The table lists the band gap and mean nearest-neighbour distance of 8 crystals of space group P-3m1, calculated with r2SCAN+rVV10 in the unnamed plane-wave code. The mean atomic mass requires no calculation of the crystal. It follows from the formula alone.

```
crystal     band gap (eV)  mean atomic mass (u)  mean nearest-neighbour distance (Å)
CaMgCl4              5.51                    34                                 2.62
Sr3MgNb2O9           3.27                    41                                 2.13
FeH2O2               0.80                    18                                 1.20
Lu2Ge2O5             0.78                    64                                 2.26
ZrSnSe4              0.63                    88                                 2.70
Ga2PN                0.00                    46                                 2.28
Ti3Al2Mo             0.00                    49                                 2.69
Zn2PbSe2S            0.00                    88                                 2.69
```

The mean nearest-neighbour distance ranges from 1.20 Å for FeH2O2 to 2.70 Å for ZrSnSe4. Crystals with a higher mean atomic mass tend to have a larger mean nearest-neighbour distance as well, though not without exception. Compare Lu2Ge2O5 and CaMgCl4: the first has the higher mean atomic mass, 64 u against 34 u, but its mean nearest-neighbour distance is smaller, 2.26 Å against 2.62 Å.